### Results for crystals of four elements: mean nearest-neighbour distance and elastic constant C44

Calculated mean nearest-neighbour distance and elastic constant C44 are given for 9 crystals of four elements. The calculations used PET-OMat-S and were run in UPET.

```
crystal     structure  mean nearest-neighbour distance (Å)  C44 (GPa)
LaLuIr6B4      P6/mmm                                2.372        119
Sr2FeSO6        Fm-3m                                1.952         85
Ti2Fe4GeC        R-3m                                2.273         72
TiNi6SiGe5      P-6m2                                2.430         70
LiAl2AuPd4       R-3m                                2.586         29
Zn4Cd4SeS7       P3m1                                2.444         20
Cs2BaHfS4       P-3m1                                2.986         12
MnGa2Pt4Re       R-3m                                2.642          9
Na3YMgSe4       P-43m                                2.760          6
```

In general, the elastic constant C44 is lower where the mean nearest-neighbour distance is larger. The relation is a tendency, not a rule. LaLuIr6B4 and Sr2FeSO6 do not follow this tendency. LaLuIr6B4 has the larger mean nearest-neighbour distance (2.372 Å against 1.952 Å), but its elastic constant C44 (119 GPa) is higher than that of Sr2FeSO6 (85 GPa). At the upper end of the elastic constant C44 range is LaLuIr6B4 with 119 GPa. At the lower end is Na3YMgSe4 with 6 GPa.